### Results for crystals of three elements: minimum direct gap and effective hole mass

Here we collect minimum direct gap and effective hole mass of 18 crystals of three elements, each value calculated with SCAN using VASP. Before these calculations, another method, PBEsol, relaxes the crystal structures.

| crystal | structure | minimum direct gap (eV) | hole mass (mₑ) |
|---|---|---|---|
| ScInO3 | R-3 | 3.63 | 2.294 |
| ZrGeO4 | Cmmm | 1.90 | 1.684 |
| CsNaCl2 | Cmcm | 5.47 | 1.510 |
| TiSiC2 | R3m | 1.66 | 1.367 |
| CsAgCl2 | Cmcm | 3.23 | 1.333 |
| Si2PbN4 | Cc | 1.42 | 1.163 |
| SnAsO3 | Fm-3m | 1.14 | 1.006 |
| La2PbS4 | I-42d | 2.62 | 0.876 |
| Ti2Si3C5 | R3m | 1.65 | 0.723 |
| MgZn3O4 | Amm2 | 1.68 | 0.713 |
| Sc3Ga2N5 | R-3m | 2.02 | 0.653 |
| Si5SnC6 | P3m1 | 2.72 | 0.596 |
| KAgTe | P4/nmm | 1.15 | 0.376 |
| ZnGa2Te4 | I-4 | 1.41 | 0.211 |
| SrIn2P2 | P6_3/mmc | 0.73 | 0.148 |
| Si6Ge7Sn | R3 | 1.58 | 0.143 |
| AlGa5As6 | P31m | 0.86 | 0.143 |
| Pb4Se3S | I4/mmm | 0.44 | 0.106 |

The effective hole mass is largest for ScInO3 (2.294 mₑ) and smallest for Pb4Se3S (0.106 mₑ). The effective hole mass and the minimum direct gap tend to rise together here: a larger effective hole mass usually comes with a larger minimum direct gap. Compare Si2PbN4 with Si5SnC6: the effective hole mass of Si2PbN4 is larger (1.163 mₑ against 0.596 mₑ), and still its minimum direct gap is smaller, at 1.42 eV against 2.72 eV.